# Crystals that contain gold: density, mean nearest-neighbour distance, density of states near the Fermi level and formation energy

The calculations used MS2 in VASP 6.6.1 and cover 6 crystals that contain gold. For each, the table gives the density, mean nearest-neighbour distance, density of states near the Fermi level and formation energy.

| crystal | density (g/cm³) | mean nearest-neighbour distance (Å) | DOS within 0.2 eV of the Fermi level (states/eV per atom) | formation energy (eV/atom) |
|---|---|---|---|---|
| AuPb4 (Ccce) | 12.3 | 2.9235 | 0.5 | -0.04 |
| InAu6Sn (Fm-3m) | 16.3 | 2.9408 | 0.3 | -0.09 |
| AlAu2 (I4/mmm) | 14.5 | 2.7195 | 0.2 | -0.37 |
| Ag3Au (P4/mmm) | 12.9 | 2.8618 | 0.3 | -0.03 |
| AuPb4 (Fd-3m) | 10.9 | 2.6862 | 0.5 | 0.26 |
| Ag3Au (Cu3Au type) | 12.9 | 2.8723 | 0.3 | -0.05 |

Across the table, the formation energy spans from -0.37 eV/atom for AlAu2 up to 0.26 eV/atom for AuPb4 (Fd-3m). In most cases, the crystals with the higher density have the lower formation energy. The tendency does not hold for InAu6Sn and AlAu2. Although InAu6Sn has a higher density, 16.3 g/cm³ compared with 14.5 g/cm³, its formation energy of -0.09 eV/atom is higher than the -0.37 eV/atom of AlAu2.